Maximum zone-centre phonon frequency without LO shift and volume per atom of crystals that contain tantalum

Let me start with what is in the table: 10 crystals that contain tantalum and their maximum zone-centre phonon frequency without LO shift and volume per atom, each value from a UPET 0.3.1 calculation with PET-MAD-S 1.6.

| crystal | structure | max. phonon at Γ, no LO shift (cm⁻¹) | volume per atom (Å³) |
|---|---|---|---|
| TaO2F | P4/mmm | 525.9 | 15.13 |
| TaAs | WC type | 253.3 | 17.35 |
| TaNb5N6 | Cm | 675.9 | 10.91 |
| TiTa2CN2 | Amm2 | 760.1 | 11.40 |
| Ta3Si5Ge | C2 | 391.4 | 14.52 |
| Hf3Ta2NbC6 | C2/m | 668.4 | 11.72 |
| TaW2 | I4/mmm | 186.4 | 16.54 |
| Ta2PN2Cl | Pc | 708.3 | 14.27 |
| TaNb6N7 | R-3m | 534.6 | 10.83 |
| HfTa3C2 | C2/m | 663.8 | 14.28 |

Nothing in the table has a maximum zone-centre phonon frequency without LO shift above that of TiTa2CN2, 760.1 cm⁻¹, or below that of TaW2, 186.4 cm⁻¹. As a rough rule in this table, a higher maximum zone-centre phonon frequency without LO shift goes along with a smaller volume per atom, with some exceptions. Take Ta2PN2Cl and TaNb6N7, though. The maximum zone-centre phonon frequency without LO shift of Ta2PN2Cl is higher, 708.3 cm⁻¹ to 534.6 cm⁻¹, but its volume per atom, at 14.27 Å³, is larger than the 10.83 Å³ of TaNb6N7. On average, the 3 crystals that contain carbon come to a maximum zone-centre phonon frequency without LO shift of 697.4 cm⁻¹, while the remaining crystals average 468.0 cm⁻¹. Calculations like these do not tell us whether every one of these crystals can actually be made, and some exist only on paper.